This screening covers 8 crystals of space group Pna2_1. For each crystal, the formation energy and volume per atom were computed at the MACE-MPA-0 level using MACE.

| crystal | formation energy (eV/atom) | volume per atom (Å³) |
|---|---|---|
| MgSiAs2 | −0.308 | 24.27 |
| InAgS2 | −0.440 | 25.45 |
| MgSiP2 | −0.442 | 21.18 |
| Sc2O3 | −3.630 | 12.63 |
| MgSiN2 | −1.238 | 10.86 |
| SbO2 | −1.557 | 13.74 |
| LiP5 | −0.194 | 18.99 |
| MgZnO2 | −2.177 | 12.23 |

The formation energy of LiP5 is the highest in this set, at −0.194 eV/atom. At the other end, Sc2O3 has a formation energy of −3.630 eV/atom. The formation energy generally increases with the volume per atom. This holds for most, though not necessarily all, of the crystals.

The trend does not hold for InAgS2 and LiP5. InAgS2 has a larger volume per atom than LiP5 (25.45 Å³ and 18.99 Å³). Its formation energy of −0.440 eV/atom is still lower than the −0.194 eV/atom of LiP5. In the series MgSiN2 −1.238 eV/atom, MgSiP2 −0.442 eV/atom, MgSiAs2 −0.308 eV/atom, one element moves down its group. The formation energy rises at each step. Averaged over the 3 crystals that contain oxygen, the formation energy is −2.455 eV/atom. Averaged over the rest, it is −0.524 eV/atom.